**A table of minimum direct gap, effective electron mass and mean nearest-neighbour distance for crystals that contain zinc**

We begin with a table of 16 crystals that contain zinc and their minimum direct gap, effective electron mass and mean nearest-neighbour distance. The values come from calculations with r2SCAN, carried out in VASP. The mean atomic mass in the table is not a result of the calculations. It follows directly from the formula.

| crystal | minimum direct gap (eV) | electron mass (mₑ) | mean nearest-neighbour distance (Å) | mean atomic mass (u) |
|---|---|---|---|---|
| ZnCd6Te6Se (Cm) | 1.11 | 0.1 | 2.7367 | 113 |
| Zn2HgSe2S (Imm2) | 0.85 | 0.1 | 2.4425 | 87 |
| Zn5Te2Se3 (Imm2) | 1.34 | 0.1 | 2.4882 | 82 |
| Zn4TeSe3 (P3m1) | 1.04 | 0.1 | 2.4754 | 78 |
| Zn2CdO3 (Cmc2_1) | 0.66 | 0.1 | 2.0101 | 49 |
| Zn4CdSe2S3 (R3m) | 1.78 | 0.2 | 2.3830 | 63 |
| Zn5Se2S3 (R3m) | 2.04 | 0.2 | 2.3619 | 58 |
| MgZnCd2O4 (Cmc2_1) | 1.01 | 0.2 | 2.0251 | 47 |
| K4ZnSb2 (C222_1) | 1.44 | 0.2 | 3.1050 | 66 |
| Zn2Pb3Te4Se (C2/m) | 0.61 | 0.3 | 2.7334 | 134 |
| CaZn2CdO4 (P3m1) | 1.21 | 0.3 | 2.0491 | 43 |
| Zn3PbTe2Se2 (Pm) | 1.44 | 0.3 | 2.5824 | 102 |
| Sr3ZnO4 (Cmmm) | 2.47 | 0.3 | 2.3717 | 49 |
| Sr2ZnN2 (I4/mmm) | 1.10 | 0.4 | 2.1158 | 54 |
| NaZnBO3 (C2/c) | 3.76 | 0.5 | 1.6815 | 25 |
| Zn5PbS6 (P3m1) | 1.32 | 0.9 | 2.3708 | 61 |

Of all the crystals listed, K4ZnSb2 has the largest mean nearest-neighbour distance, at 3.1050 Å. The smallest mean nearest-neighbour distance belongs to NaZnBO3, at 1.6815 Å. Crystals with a larger mean nearest-neighbour distance tend to have a higher mean atomic mass as well. The tendency is not without exceptions. Compare K4ZnSb2 with Zn2HgSe2S: the mean nearest-neighbour distance of K4ZnSb2, 3.1050 Å, is larger than the 2.4425 Å of Zn2HgSe2S, and yet the mean atomic mass of K4ZnSb2, 66 u, is lower than that of Zn2HgSe2S, 87 u. CaZn2CdO4 and Zn2CdO3 also go against the tendency. CaZn2CdO4 has the larger mean nearest-neighbour distance of the two, 2.0491 Å compared with 2.0101 Å, but its mean atomic mass of 43 u is lower than the 49 u of Zn2CdO3.